**Table of transverse speed of sound and elastic constant C33 for crystals of space group I4/mmm**

This table covers 9 crystals of space group I4/mmm. Its columns hold the transverse speed of sound and elastic constant C33, which we obtain from PBE calculations in Quantum ESPRESSO.

\begin{tabular}{lrr}
\hline
crystal & transverse speed of sound (km/s) & C33 (GPa) \\
\hline
Li4AgCl5 & 2.2 & 42 \\
Pb3SeS2 & 1.9 & 121 \\
ZrH2 & 2.3 & 151 \\
Au & 1.0 & 155 \\
Sc2InN3 & 4.6 & 299 \\
Sc2GaN3 & 5.2 & 330 \\
YSc2N3 & 5.3 & 353 \\
Sc2AlN3 & 6.1 & 370 \\
Sc4AlN5 & 6.1 & 382 \\
\hline
\end{tabular}

- Where the elastic constant C33 is higher, the transverse speed of sound tends to be higher too.
- The tendency fails for Au against Li4AgCl5: the elastic constant C33 of Au is higher (155 GPa versus 42 GPa), and still its transverse speed of sound is lower (1.0 km/s versus 2.2 km/s).
- If we take the 5 crystals that contain scandium, their transverse speed of sound averages 5.5 km/s. The rest average 1.9 km/s.
- Each step down the group lowers the transverse speed of sound: Sc2AlN3 6.1 km/s, Sc2GaN3 5.2 km/s, Sc2InN3 4.6 km/s.